## Minimum direct gap, ionisation energy and mean nearest-neighbour distance for a set of films that contain titanium

The table lists the minimum direct gap, ionisation energy and mean nearest-neighbour distance of 10 films that contain titanium, calculated with LDA in CP2K 2026.2.

```
crystal	crystal structure	film	minimum direct gap (eV)	ionisation energy (eV)	mean nearest-neighbour distance (Å)
Ti3Sn3Se2S10(110)	–	8 Å, Se at the surface	0.5	6.182	2.3828
TiSnS4(110)	Imma	5.0 Å	0.7	6.062	2.3248
TiO2(110)	rutile	9.7 Å	1.4	7.744	1.8667
Ti2SO3(101)	–	10 Å, S at the surface	1.6	7.294	1.8870
TiSnO4(010)	Cmmm	10.0 Å	1.6	7.470	1.9429
Ti3SeO5(001)	–	14 Å, Se at the surface	1.8	6.650	1.8761
Ti2SeO3(001)	–	9 Å, Se at the surface	1.8	6.655	1.9048
Ti3SO5(001)	–	14 Å, S at the surface	2.1	7.184	1.8635
ZrTiO4(001)	P2/c	10.3 Å	2.2	6.320	1.9207
TiSiO4(100)	Cmmm	6.3 Å	3.5	8.140	1.7402
```

Crystals with a larger mean nearest-neighbour distance mostly have a lower ionisation energy. An exception: TiSnO4(010), with a larger mean nearest-neighbour distance than Ti3SeO5(001) (1.9429 Å against 1.8761 Å), has an ionisation energy of 7.470 eV, which is higher than the 6.650 eV of Ti3SeO5(001). Highest value of mean nearest-neighbour distance: Ti3Sn3Se2S10(110), 2.3828 Å. Lowest value: TiSiO4(100), 1.7402 Å.